The table below lists the volume per atom, density of states near the Fermi level and formation energy of 8 crystals of four elements, as calculated with PBEsol in VASP.

| crystal | structure | volume per atom (Å³) | DOS within 0.2 eV of the Fermi level (states/eV per atom) | formation energy (eV/atom) |
|---|---|---|---|---|
| ZrTiMo2N4 | Pmm2 | 10.21 | 0.517 | −1.135 |
| Sr2HfMoN4 | C2/m | 13.10 | 0.452 | −1.103 |
| PdPtSnSb | P3m1 | 20.09 | 0.432 | −0.526 |
| YHfCu2Si4 | P4mm | 16.07 | 0.431 | −0.508 |
| HfTaNb2N4 | R-3m | 10.70 | 0.374 | −1.385 |
| Cs2AgAuCl6 | Fm-3m | 26.20 | 0.229 | −1.113 |
| In3BSbP3 | P3m1 | 23.69 | 0.226 | 0.232 |
| Al2Ga3Sb4N | Imm2 | 24.11 | 0.135 | −0.010 |

No crystal in the table exceeds ZrTiMo2N4 in density of states near the Fermi level, which reaches 0.517 states/eV per atom there, and none falls below Al2Ga3Sb4N, at 0.135 states/eV per atom. As a rule, though not always, the crystals whose volume per atom is larger are those whose density of states near the Fermi level is lower. Compare PdPtSnSb with HfTaNb2N4. The volume per atom of PdPtSnSb is 20.09 Å³, that of HfTaNb2N4 10.70 Å³, and yet the density of states near the Fermi level of PdPtSnSb (0.432 states/eV per atom) is higher than that of HfTaNb2N4 (0.374 states/eV per atom). Averaged over the 3 crystals that contain antimony, the density of states near the Fermi level is 0.264 states/eV per atom. Over the remaining crystals it is 0.401 states/eV per atom.